Listed here are the mean nearest-neighbour distance, density and formation energy of 13 crystals that contain mercury, as obtained from SOGGA calculations run in VASP. One column, the mean atomic mass, comes from the formula rather than from the calculations.

```
crystal,structure,mean nearest-neighbour distance (Å),density (g/cm³),formation energy (eV/atom),mean atomic mass (u)
Cu2HgSiS4,Pmn2_1,2.219,5.41,-0.4266,60.5
Cu2HgSnSeS3,Cm,2.336,6.04,-0.2948,77.7
Cu2HgSnSe2S2,Fmm2,2.357,6.26,-0.2705,83.6
CdHgO2,P4/nmm,2.351,10.57,-0.6305,86.2
Cu2HgSnSe3S,Cm,2.366,6.45,-0.2541,89.4
Zr4Ti4Ag3Hg,I4mm,2.833,8.03,-0.1014,90.0
Cu2HgSiTe4,Pmn2_1,2.559,6.67,-0.0549,108.3
LiCuHgPbTe4,I-4,2.626,6.60,-0.1810,123.6
Hg2SeS,Cm,2.568,7.91,-0.1648,128.1
Cu2HgPbTe4,I-42m,2.618,7.26,-0.0325,130.7
BeHg2PbTe4,R3m,2.703,7.07,-0.0597,141.0
MgHg2PbTe4,R3m,2.834,6.50,-0.2333,142.9
ZnHg2PbTe4,R3m,2.779,7.06,-0.1245,148.0
```

The highest formation energy in the table belongs to Cu2HgPbTe4, at −0.0325 eV/atom. The lowest belongs to CdHgO2, at −0.6305 eV/atom. Crystals with a higher mean atomic mass mostly have a higher formation energy as well. Compare MgHg2PbTe4 with Cu2HgSiTe4. The mean atomic mass of MgHg2PbTe4 is higher (142.9 u against 108.3 u), while its formation energy is lower (−0.2333 eV/atom against −0.0549 eV/atom), contrary to the tendency. If we separate the 6 crystals that contain tellurium from the rest, their mean formation energy is −0.1143 eV/atom, against −0.3061 eV/atom for the rest.